## Computed change in volume per atom, distance to the site's neighbours and maximum gap near the Fermi level for a set of point defects in crystals that contain sulfur

Every value in the table below is a calculated one: CP2K was used with PBE+D4 to obtain the change in volume per atom, distance to the site's neighbours and maximum gap near the Fermi level of 7 point defects in crystals that contain sulfur.

| crystal | crystal structure | defect | change in volume (%) | mean distance to neighbours (Å) | max. gap near the Fermi level (eV) |
|---|---|---|---|---|---|
| Cd4TeSe2S | Pmm2 | 25% P | -1.8 | 2.51 | 0.431 |
| Cd4SeS3 | P3m1 | 6.25% In | 1.1 | 2.56 | 0.508 |
| SbSBr | Pnma | Se-doped, cell of 24 atoms | 1.1 | 2.74 | 1.523 |
| Sr4Se3S | R-3m | I-doped, cell of 32 atoms | 1.4 | 3.27 | 2.498 |
| Cd4TeS3 | P-43m | Br-doped, cell of 32 atoms | 2.5 | 2.91 | 0.685 |
| Zn3Cd2SeS4 | R3m | Br-doped, cell of 30 atoms | 3.3 | 2.69 | 0.500 |
| LiGaS2 | R3m | 12.5% Br | 7.1 | 2.68 | 0.483 |

As a rule, though not without exceptions, the crystals whose distance to the site's neighbours is larger also have a larger maximum gap near the Fermi level. One exception is worth pointing out: Br-doped Cd4TeS3 has a larger distance to the site's neighbours than Se-doped SbSBr (2.91 Å against 2.74 Å), but its maximum gap near the Fermi level is smaller, 0.685 eV compared with 1.523 eV. The distance to the site's neighbours ranges from 2.51 Å for Cd4TeSe2S with 25% P up to 3.27 Å for I-doped Sr4Se3S. The 4 crystals that contain cadmium have a mean distance to the site's neighbours of 2.67 Å, while the rest average 2.90 Å.